## Elastic constant C13 and elastic constant C33 of crystals that contain tin: calculated values

We consider 7 crystals that contain tin. For each of them, elastic constant C13 and elastic constant C33 were calculated with PBEsol, using GPAW 26.7.0. A calculation like this cannot settle whether a crystal can be made. Several of the crystals here exist only on paper.

| crystal | structure | C13 (GPa) | C33 (GPa) |
|---|---|---|---|
| Si2SnC | I-42d | 89.82 | 156.13 |
| Si7Ge8Sn | P-4m2 | 51.89 | 129.15 |
| Ge2SnSe2S | P3m1 | 32.97 | 58.26 |
| KLaSn2O6 | P4/mmm | 94.16 | 304.35 |
| KSnPBr2 | P-6m2 | 14.70 | 57.51 |
| BeAg2SnS4 | I-42m | 62.61 | 106.22 |
| Si2SnC3 | P3m1 | 65.89 | 448.25 |

The elastic constant C13 ranges from 14.70 GPa for KSnPBr2 to 94.16 GPa for KLaSn2O6. So KLaSn2O6 has the highest value, and KSnPBr2 has the lowest. A tendency appears when we sort by the elastic constant C33. As the elastic constant C33 becomes higher, the elastic constant C13 mostly becomes higher. An example against the trend is Si7Ge8Sn compared with BeAg2SnS4. With 129.15 GPa against 106.22 GPa, Si7Ge8Sn has the higher elastic constant C33. Its elastic constant C13, however, is lower: 51.89 GPa against 62.61 GPa.